For 8 crystals of space group P3m1 that contain sulfur, the lattice parameter a, minimum direct gap and effective hole mass given below were calculated with PBEsol using VASP.

```
crystal     a (Å)  minimum direct gap (eV)  hole mass (mₑ)
SrHfS3       4.37                     1.60            0.63
Cd4Pb2SeS5   4.19                     1.11            1.16
MgCd7Se2S6   4.16                     0.76            0.34
Mg6TeSeS4    4.12                     1.11            0.45
Mg3HgSeS3    4.11                     1.19            0.41
MgZn3Se2S2   3.92                     1.48            0.41
Zn2BeCd3S6   3.87                     1.40            0.43
ZnSnSeS      3.86                     0.66            0.30
```

The lattice parameter a ranges from 3.86 Å for ZnSnSeS to 4.37 Å for SrHfS3. A larger lattice parameter a tends to go with a larger effective hole mass in this table.

The tendency does not hold for MgCd7Se2S6 and Zn2BeCd3S6. Although MgCd7Se2S6 has the larger lattice parameter a, 4.16 Å compared with 3.87 Å, its effective hole mass of 0.34 mₑ is smaller than the 0.43 mₑ of Zn2BeCd3S6. Averaged over the 3 crystals that contain zinc, the lattice parameter a is 3.88 Å. For the remaining crystals the mean is 4.19 Å.